Calculated values of band gap and effective electron mass are reported here for 10 crystals of space group P4/mmm. They were obtained with CP2K 2026.2 at the PBE level. All calculations used structures that had been relaxed beforehand with LDA. Unlike the other columns, the mean atomic mass is obtained from the formula alone and not from the calculations. These results do not establish that every crystal considered can be produced, and a number of them remain purely hypothetical.

\begin{tabular}{lrrr}
\hline
crystal & band gap (eV) & mean atomic mass (u) & electron mass (mₑ) \\
\hline
ZrSnPb2O6 & 2.4 & 72.0 & 0.3 \\
LuAl2BiO6 & 2.4 & 53.4 & 0.3 \\
Li2TaNbO6 & 1.6 & 38.4 & 0.4 \\
Sr2NbAlO6 & 0.5 & 39.1 & 0.4 \\
La2ScAlO6 & 2.8 & 44.6 & 0.4 \\
BaSrZr2O6 & 3.3 & 50.3 & 0.5 \\
Ba3ZrHf2O9 & 3.5 & 66.9 & 0.5 \\
BaSrTi2O6 & 1.8 & 41.7 & 0.5 \\
KLaTi2O6 & 1.9 & 37.0 & 0.6 \\
BaHf2PbO6 & 3.7 & 79.8 & 0.8 \\
\hline
\end{tabular}

There is a broad tendency for the mean atomic mass to increase with the band gap: entries with a larger band gap mostly show a higher mean atomic mass. The trend does not hold for BaSrZr2O6 and ZrSnPb2O6. The band gap is larger for BaSrZr2O6 (3.3 eV) than for ZrSnPb2O6 (2.4 eV), but the mean atomic mass of BaSrZr2O6, 50.3 u, is lower than the 72.0 u of ZrSnPb2O6.

The same departure from the trend is seen for KLaTi2O6 and Sr2NbAlO6: the band gap is larger for KLaTi2O6 (1.9 eV) than for Sr2NbAlO6 (0.5 eV), but the mean atomic mass of KLaTi2O6 (37.0 u) is lower than that of Sr2NbAlO6 (39.1 u). BaHf2PbO6 shows the largest band gap of all entries, 3.7 eV. At the other end of the range lies Sr2NbAlO6, with 0.5 eV.